This table holds density, band gap and mean nearest-neighbour distance of 11 crystals that contain arsenic, each computed with SCAN using VASP.

```
crystal       structure  density (g/cm³)  band gap (eV)  mean nearest-neighbour distance (Å)
ThAs          rock salt             9.48          0.000                                 3.00
Th3ScAs4          Pm-3m             8.36          0.000                                 2.96
Sr2Pd4BiAsP2       Amm2             7.78          0.000                                 2.65
ThScAs2          P4/mmm             7.25          0.000                                 2.89
AlIn2As3          I-4m2             5.08          0.661                                 2.55
Ga5SbAs2P2         Imm2             4.97          0.661                                 2.44
Y2AsP            P4/mmm             4.96          0.000                                 2.87
MgCdGe2As4          I-4             4.86          0.580                                 2.49
AlBAs2              R3m             4.29          0.774                                 2.18
Al4SbAs3           Amm2             3.87          1.068                                 2.48
Mg2AsI              R3m             3.28          1.207                                 2.60
```

- Of all entries, ThAs has the highest density at 9.48 g/cm³, while Mg2AsI has the lowest at 3.28 g/cm³.
- Where the band gap is larger, the density is lower in most cases.
- Not every pair follows this. For AlIn2As3 the band gap is 0.661 eV, for Y2AsP it is 0.000 eV, yet the density of AlIn2As3, at 5.08 g/cm³, is higher than the 4.96 g/cm³ of Y2AsP.
- Averaged over the 3 crystals that contain thorium, the density is 8.36 g/cm³, against 4.89 g/cm³ for the remaining ones.

Calculations like these leave open whether each crystal can be made. A few have never existed outside of paper.